**Computed formation energy, density of states near the Fermi level and volume per atom across crystals that contain niobium**

This table contains 13 crystals that contain niobium and their formation energy, density of states near the Fermi level and volume per atom, each calculated with vdW-DF-cx in VASP 6.6.1.

```
crystal,structure,formation energy (eV/atom),DOS within 0.2 eV of the Fermi level (states/eV per atom),volume per atom (Å³)
NbPt2,Immm,-0.7389,0.54,15.638
Zr2HfNbN4,P-6m2,-1.8021,0.36,11.395
Zr2Nb2CN3,R-3m,-1.3779,0.36,11.437
NbWS4,P-6m2,-1.0643,0.42,18.319
HfTi2NbN4,P-6m2,-1.7590,0.43,10.208
TaNb2Ru3,P4/mmm,-0.2306,1.00,15.587
LaNbO3,cubic perovskite,-2.8554,0.50,13.372
BaNbO3,cubic perovskite,-3.0131,0.25,13.856
NbMo,CsCl type,-0.1103,0.59,16.477
Nb2CoNi2Si4,P3m1,-0.2260,0.78,14.438
Nb2Pd,P4/nmm,-0.2281,0.83,16.642
NbRu,CsCl type,-0.1216,1.55,15.649
TaNbN2,Imm2,-1.3992,0.07,10.727
```

At 18.319 Å³, the volume per atom of NbWS4 is the largest in the set. That of HfTi2NbN4, 10.208 Å³, is the smallest. Crystals with a larger volume per atom tend to have a higher formation energy.

The tendency does not hold for NbWS4 and Nb2CoNi2Si4. The volume per atom of NbWS4 is larger, 18.319 Å³ against 14.438 Å³, but its formation energy, -1.0643 eV/atom, is lower than that of Nb2CoNi2Si4, -0.2260 eV/atom. Averaged over the 4 crystals that contain nitrogen, the volume per atom is 10.942 Å³, against 15.553 Å³ for the rest.